Crystals of space group P-3m1: basal-plane products of resistivity and mean free path

Using VASP 6.6.1 with PBEsol, the basal-plane products of resistivity and mean free path were calculated for 13 crystals of space group P-3m1, and the results are collected in the table below. Unlike the other columns, the mean atomic mass was not calculated in the runs but simply worked out from the formula.

| crystal | basal-plane product of resistivity and mean free path (×10⁻¹⁶ Ω m²) | mean atomic mass (u) |
|---|---|---|
| LiTiSe2 | 11.707 | 53.19 |
| NiAgSn2 | 9.327 | 101.00 |
| ZrTi2N3 | 7.707 | 38.16 |
| NiCuSn2 | 8.428 | 89.91 |
| LaAl2Ge2 | 13.196 | 67.63 |
| Ti3C2 | 13.010 | 33.52 |
| HfAl2Ru3 | 11.058 | 89.28 |
| NiAuSn2 | 9.129 | 123.27 |
| Hf2AlRu3 | 18.707 | 114.53 |
| NiPd | 5.324 | 82.56 |
| HfTi | 13.340 | 113.18 |
| Ga3Ag2 | 9.589 | 84.98 |
| Pt3Si2 | 7.819 | 128.28 |

No clear tendency links the basal-plane product of resistivity and mean free path to the mean atomic mass in these results.